Worked example: minimum direct gaps of crystals of three elements

Consider the 14 crystals of three elements in the table below, whose minimum direct gaps have been obtained from mBJ calculations run in VASP. Before these calculations, the structures were relaxed with PBEsol, a different method. The mean atomic mass is simply obtained from the formula of each crystal, not from the calculations.

```
crystal   structure  minimum direct gap (eV)  mean atomic mass (u)
Al3InO6         R-3                    5.585                 29.18
GeSiC2        P-4m2                    2.565                 31.18
Mg2Zn3O5        R3m                    2.997                 32.47
Si14GeSn      P-42m                    0.962                 36.53
InBN2           R3m                    1.550                 38.41
Si14GePb      P-42m                    0.622                 42.06
ZrTeO4         Cmmm                    2.358                 47.14
Ga2InN3       I-4m2                    1.781                 49.38
Zn4CdS5       I-4m2                    3.369                 53.42
YTaO4         P-4m2                    4.271                 55.64
BaMoS4       I4_1/a                    1.335                 60.25
MgHgSe2         R3m                    1.173                 95.71
CdPbS2         P3m1                    2.704                 95.93
InTl2I3        Cmmm                    1.851                150.71
```

The minimum direct gap is largest for Al3InO6, at 5.585 eV, and smallest for Si14GePb, at 0.622 eV. Sorting the crystals by minimum direct gap leaves the mean atomic mass scattered, so within this table the two are not clearly related.